### Distance to the site's neighbours, change in volume per atom and maximum gap near the Fermi level calculated for point defects in crystals that contain germanium

Calculated values of the distance to the site's neighbours, change in volume per atom and maximum gap near the Fermi level for 11 point defects in crystals that contain germanium are summarized below. The calculations used GFN1-xTB as implemented in tblite 0.8.0.

| crystal | crystal structure | defect | mean distance to neighbours (Å) | change in volume (%) | max. gap near the Fermi level (eV) |
|---|---|---|---|---|---|
| Si5GeN8 | R-3m | Sb-doped, cell of 28 atoms | 2.174 | 3.8 | 0.2 |
| SiGe | Pmm2 | Bi-doped, cell of 32 atoms | 2.679 | 1.3 | 0.2 |
| Si3Ge | R3m | 6.25% As, +4.5% biaxial strain in the (0001) plane | 2.514 | -0.3 | 0.3 |
| Si4Ge5Sn | Cm | B-doped, cell of 30 atoms | 2.210 | -2.8 | 0.3 |
| Si5Ge7 | Cm | 6.67% P | 2.447 | -0.8 | 0.3 |
| Si5Ge2 | Imma | 12.5% C | 2.144 | -4.1 | 0.5 |
| GeSiC2 | R3m | Al-doped, cell of 28 atoms | 2.085 | 1.1 | 0.7 |
| GeC | zinc blende | 12.5% P | 2.320 | 10.0 | 0.9 |
| Si4GeC5 | Cm | N-doped, cell of 30 atoms | 1.930 | -0.6 | 2.1 |
| Si2GeC3 | P3m1 | 6.25% Al | 2.065 | 0.7 | 2.3 |
| Ge3C5 | P-43m | Si-doped, cell of 64 atoms | 1.920 | -0.3 | 2.4 |

The distance to the site's neighbours and the maximum gap near the Fermi level broadly move in opposite directions: a larger distance to the site's neighbours usually goes with a smaller maximum gap near the Fermi level. Compared with Sb-doped Si5GeN8, Si3Ge with 6.25% As has a larger distance to the site's neighbours (2.514 Å versus 2.174 Å) but a maximum gap near the Fermi level that is larger (0.3 eV versus 0.2 eV), contrary to the general tendency. The distance to the site's neighbours hardly distinguishes Al-doped GeSiC2 from Si2GeC3 with 6.25% Al, with 2.085 Å and 2.065 Å. Their maximum gaps near the Fermi level, however, are 0.7 eV and 2.3 eV.